Calculated values of maximum atomic spin moment and gap between filled and empty levels are given for 8 point defects in crystals that contain magnesium. The calculations used vdW-DF-C09 in SIESTA. Structures come from an earlier relaxation with r2SCAN.

| crystal | crystal structure | defect | max. spin moment of an atom (μB) | gap between filled and empty levels (eV) |
|---|---|---|---|---|
| Mg2ZnO3 | P-3m1 | Cu-doped, cell of 36 atoms | 0.56 | 0.35 |
| Na2MgC2O6 | R-3 | Hg-doped, cell of 44 atoms | 0.44 | 0.23 |
| MgVO2 | C2/m | Sr-doped, cell of 32 atoms | 2.26 | 0.16 |
| CaMgC2O6 | R-3 | B-doped, cell of 40 atoms | 0.28 | 0.15 |
| MgCr2S4 | spinel | 12.5% Pd | 2.89 | 0.00 |
| MgZnO2 | R-3m | Zn vacancy, cell of 31 atoms | 0.29 | 0.00 |
| Mg3Zn2CdO6 | P31m | Cu-doped, cell of 36 atoms | 0.57 | 0.00 |
| MgSe | wurtzite | Si-doped, cell of 72 atoms | 1.10 | 0.00 |

A similar maximum atomic spin moment does not mean a similar gap between filled and empty levels. For Cu-doped Mg2ZnO3 and Cu-doped Mg3Zn2CdO6 the maximum atomic spin moment is 0.56 μB and 0.57 μB, but the gap between filled and empty levels is 0.35 eV and 0.00 eV. The gap between filled and empty levels does not follow the maximum atomic spin moment in any clear way here.